**Crystals of three elements: computed band gaps**

Below you find the band gaps for 7 crystals of three elements. The numbers are calculated values. We used LDA in GPAW. The geometry of each crystal was relaxed earlier, using rev-vdW-DF2. The mean atomic mass is listed for comparison. It is worked out from the formula alone.

| crystal | structure | mean atomic mass (u) | band gap (eV) |
|---|---|---|---|
| SnPS3 | R-3 | 49.17 | 1.344 |
| WMo3Te8 | P-6m2 | 124.37 | 0.699 |
| BiIO | P4/nmm | 117.29 | 1.408 |
| CoPS3 | C2/m | 37.22 | 0.000 |
| Ge3Pb5O8 | Cm | 86.37 | 0.710 |
| Pb2TeSe | C2/m | 155.24 | 0.613 |
| CoSbS3 | P4mm | 55.37 | 0.000 |

In this table, the mean atomic mass and the band gap show no clear relation.